## Poisson's ratio, elastic constant C12, maximum zone-centre phonon frequency without LO shift and shear modulus of crystals of two elements

All values below are calculated results, not measurements: Poisson's ratio, elastic constant C12, maximum zone-centre phonon frequency without LO shift and shear modulus of 13 crystals of two elements, obtained with MACE-MPA-0 using MACE.

| crystal | Poisson's ratio | C12 (GPa) | max. phonon at Γ, no LO shift (cm⁻¹) | shear modulus (GPa) |
|---|---|---|---|---|
| Li3Pb (Fm-3m) | 0.22 | 19.17 | 303.7 | 15 |
| PtPb (NiAs type) | 0.35 | 65.85 | 134.0 | 27 |
| TaCu5 (R-3c) | 0.38 | 154.70 | 209.1 | 42 |
| LaGa2 (P6/mmm) | 0.19 | 27.96 | 223.0 | 49 |
| Al2Ni (antifluorite) | 0.29 | 76.06 | 302.1 | 52 |
| ZrMo2 (cubic Laves) | 0.33 | 136.23 | 209.4 | 62 |
| GaCo (CsCl type) | 0.31 | 146.10 | 207.8 | 76 |
| Ni2Pd (CdI2 type) | 0.32 | 138.04 | 257.5 | 79 |
| Co4Pd (I4/mmm) | 0.29 | 81.94 | 217.4 | 93 |
| Al2Fe (I4/mmm) | 0.22 | 114.78 | 421.1 | 97 |
| BP (wurtzite) | 0.22 | 93.77 | 509.7 | 102 |
| Mn3Si (Pm-3n) | 0.23 | 71.18 | 290.9 | 105 |
| NiRu (P4/mmm) | 0.31 | 189.42 | 169.4 | 112 |

Of all entries, TaCu5 has the highest Poisson's ratio, at 0.38. LaGa2 has the lowest, at 0.19. As Poisson's ratio goes up, maximum zone-centre phonon frequency without LO shift mostly goes down: entries with a higher Poisson's ratio usually show a lower maximum zone-centre phonon frequency without LO shift. Compare Al2Ni with LaGa2: Poisson's ratio 0.29 against 0.19, so Al2Ni has the higher Poisson's ratio. Its maximum zone-centre phonon frequency without LO shift, 302.1 cm⁻¹, is still higher than the 223.0 cm⁻¹ of LaGa2. ZrMo2 and NiRu are another exception: ZrMo2 has the higher Poisson's ratio (0.33 against 0.31), yet its maximum zone-centre phonon frequency without LO shift is higher (209.4 cm⁻¹ against 169.4 cm⁻¹).